Computed band gap and formation energy for crystals of space group C2

The table below lists the band gap and formation energy of 9 crystals of space group C2, as calculated with PBEsol in VASP.

| crystal | band gap (eV) | formation energy (eV/atom) |
|---|---|---|
| Pb3P2O8 | 3.621 | -1.964 |
| V2AuSbO7 | 1.790 | -1.779 |
| Al3InAs2N2 | 0.880 | -0.592 |
| Ge4Sn5PbC2 | 0.000 | 0.524 |
| AlCuSb2P2 | 0.000 | -0.016 |
| NbW2CN2 | 0.000 | -0.655 |
| Zr2Ti2Pt3Si5 | 0.000 | -0.624 |
| Si9Pb | 0.000 | 0.280 |
| In4CuAuSn4 | 0.000 | -0.074 |

- At the upper end of the range, Ge4Sn5PbC2 reaches a formation energy of 0.524 eV/atom. At the lower end stands Pb3P2O8, with -1.964 eV/atom.
- In general, the higher the formation energy, the smaller the band gap, with some exceptions.
- One departure from the trend concerns Al3InAs2N2 and NbW2CN2. With a formation energy of -0.592 eV/atom, Al3InAs2N2 lies above NbW2CN2 at -0.655 eV/atom, but its band gap, 0.880 eV, is larger than that of NbW2CN2, 0.000 eV.